For 9 films that contain titanium, the table gives the mean nearest-neighbour distance and surface energy as calculated with PET-MAD-S 1.6 in UPET.

| crystal | crystal structure | film | mean nearest-neighbour distance (Å) | surface energy (J/m²) |
|---|---|---|---|---|
| HfTiSi4(110) | F222 | 6.4 Å | 2.489 | 2.29 |
| ZrTiSi2(010) | Pmc2_1 | 15.5 Å | 2.514 | 2.37 |
| HfTiSi2(110) | P2_1/m | 15.1 Å | 2.504 | 2.27 |
| Zr2Ti2NbN5(100) | C2/m | 13.6 Å | 2.103 | 2.78 |
| TiRuGe(001) | P4/nmm | 6.1 Å | 2.584 | 1.03 |
| TiTa(100) | Cmmm | 6.5 Å | 2.742 | 2.30 |
| TiNb2CN2(010) | Imm2 | 8.7 Å | 2.103 | 1.35 |
| Ti2N(100) | I4_1/amd | 4.1 Å | 2.030 | 2.07 |
| TiSiGe(001) | C2/c | 6.5 Å | 2.522 | 1.71 |

In this table, the mean nearest-neighbour distance and the surface energy show no clear connection. The surface energy ranges from 1.03 J/m² for TiRuGe(001) to 2.78 J/m² for Zr2Ti2NbN5(100).